Listed below are the maximum zone-centre phonon frequency without LO shift, formation energy and volume per atom of 12 crystals that contain sodium. The values were calculated with MACE at the MACE-MPA-0 level.

| crystal | structure | max. phonon at Γ, no LO shift (cm⁻¹) | formation energy (eV/atom) | volume per atom (Å³) |
|---|---|---|---|---|
| NaCaSb | P4/nmm | 198 | -0.671 | 33.71 |
| NaAlH4 | I-4m2 | 1806 | -0.140 | 11.79 |
| CsNa2P | Heusler | 131 | -0.165 | 27.03 |
| NaAuO2 | C2/m | 538 | -0.903 | 14.28 |
| Na2MgGeO4 | Pmm2 | 589 | -1.931 | 10.87 |
| NaPtRhBi | F-43m | 226 | -0.062 | 18.42 |
| NaLiNb2S6 | R32 | 394 | -0.825 | 20.81 |
| NaLaTi2Se6 | P4/mmm | 209 | -1.176 | 25.05 |
| Na7Pt4Sb | R3 | 210 | -0.093 | 26.56 |
| Na2TiPbO4 | I-4m2 | 555 | -1.973 | 13.83 |
| Na2TaNbO6 | Pmm2 | 880 | -2.683 | 12.90 |
| Cs2NaLaCl6 | P4/mmm | 267 | -2.231 | 35.30 |

- A larger volume per atom is generally accompanied by a lower maximum zone-centre phonon frequency without LO shift, although the trend is not strict.
- One counterexample is found in Cs2NaLaCl6, whose volume per atom is larger than that of NaLaTi2Se6 (35.30 Å³ against 25.05 Å³) while its maximum zone-centre phonon frequency without LO shift is higher (267 cm⁻¹ against 209 cm⁻¹).
- The 4 crystals that contain oxygen show a mean volume per atom of 12.97 Å³, compared with 24.83 Å³ for the remaining ones.
- The upper end of the volume per atom range is occupied by Cs2NaLaCl6 (35.30 Å³) and the lower end by Na2MgGeO4 (10.87 Å³).